Here we collect change in volume per atom, distance to the site's neighbours and maximum gap near the Fermi level of 12 point defects in crystals that contain zirconium, each value calculated with r2SCAN+D3(BJ)-ATM using the unnamed code.

| crystal | crystal structure | defect | change in volume (%) | mean distance to neighbours (Å) | max. gap near the Fermi level (eV) |
|---|---|---|---|---|---|
| Ba2ZrSnO6 | Fm-3m | Al-doped, cell of 40 atoms | −1.73 | 1.985 | 4.73 |
| ZrHf3Se3S5 | Cm | Sc-doped, cell of 24 atoms | −1.32 | 2.610 | 0.64 |
| ZrSiO4 | I4_1/amd | B-doped, cell of 48 atoms | −1.21 | 1.479 | 4.73 |
| ZrSeS | P3m1 | Cl-doped, cell of 27 atoms | −0.64 | 2.714 | 1.07 |
| BaSrZr2O6 | I-42m | Hf-doped, cell of 40 atoms | −0.21 | 2.085 | 4.12 |
| Zr3Se4S2 | R3 | Br-doped, cell of 36 atoms | 0.45 | 2.846 | 0.89 |
| Zr3Hf3N4O6 | Cm | C-doped, cell of 32 atoms | 0.64 | 2.183 | 1.95 |
| LiZrAlPd | F-43m | Na-doped, cell of 32 atoms | 1.17 | 2.797 | 0.89 |
| ZrO2 | P2_1/c | 12.5% Lu | 1.61 | 2.237 | 4.30 |
| ZrTiSe2S2 | P3m1 | Br-doped, cell of 24 atoms | 1.66 | 2.715 | 0.32 |
| BaZrO3 | cubic perovskite | P-doped, cell of 40 atoms | 2.96 | 2.435 | 1.40 |
| ZrTiS4 | P-3m1 | Bi-doped, cell of 24 atoms | 4.00 | 2.664 | 0.64 |

For the distance to the site's neighbours, Br-doped Zr3Se4S2 leads the table with 2.846 Å, and B-doped ZrSiO4 comes last with 1.479 Å. We see a general tendency for a larger distance to the site's neighbours to go with a smaller maximum gap near the Fermi level. Not every pair follows the pattern. For Cl-doped ZrSeS and Sc-doped ZrHf3Se3S5, the distances to the site's neighbours are 2.714 Å and 2.610 Å, so Cl-doped ZrSeS has the larger distance to the site's neighbours, yet the maximum gaps near the Fermi level are 1.07 eV and 0.64 eV, and the maximum gap near the Fermi level of Cl-doped ZrSeS is the larger one. For the 6 entries that contain oxygen, the mean distance to the site's neighbours comes to 2.067 Å. The other entries give 2.724 Å.